### Crystals of two elements: volume per atom, maximum zone-centre phonon frequency without LO shift, minimum direct gap and minimum optical phonon frequency

The table below lists the volume per atom, maximum zone-centre phonon frequency without LO shift, minimum direct gap and minimum optical phonon frequency of 12 crystals of two elements. I calculated all values with r2SCAN+D3(BJ) in VASP.

| crystal | structure | volume per atom (Å³) | max. phonon at Γ, no LO shift (cm⁻¹) | minimum direct gap (eV) | min. optical phonon at Γ (cm⁻¹) |
|---|---|---|---|---|---|
| Ba2Si | antifluorite | 42.364 | 171 | 0.166 | 79.2 |
| InSe | R3m | 29.530 | 229 | 0.822 | 40.5 |
| HgSe | P3_221 | 26.400 | 222 | 1.090 | 29.2 |
| Te2C | Pa-3 | 35.979 | 1132 | 1.545 | 18.0 |
| ZrS3 | P2_1/m | 20.779 | 543 | 1.555 | 83.4 |
| HfSe2 | CdI2 type | 25.084 | 223 | 1.789 | 106.7 |
| In2S3 | Cmc2_1 | 23.793 | 361 | 1.852 | 39.4 |
| K2Se | antifluorite | 36.829 | 132 | 2.752 | 128.4 |
| BeTe | R-3m | 23.415 | 476 | 3.137 | 43.9 |
| GeO2 | CdI2 type | 10.839 | 623 | 4.032 | 435.4 |
| CdCl2 | R-3m | 24.680 | 234 | 4.317 | 137.1 |
| HfO2 | CdI2 type | 13.689 | 576 | 5.536 | 293.9 |

As a rule, where the minimum direct gap is larger, the volume per atom is smaller. There are exceptions, such as K2Se and HgSe: K2Se has the larger minimum direct gap (2.752 eV against 1.090 eV), yet its volume per atom is larger (36.829 Å³ against 26.400 Å³). With minimum direct gap values of 1.545 eV and 1.555 eV, Te2C and ZrS3 are hard to tell apart by minimum direct gap. Their volume per atom separates them clearly, 35.979 Å³ against 20.779 Å³.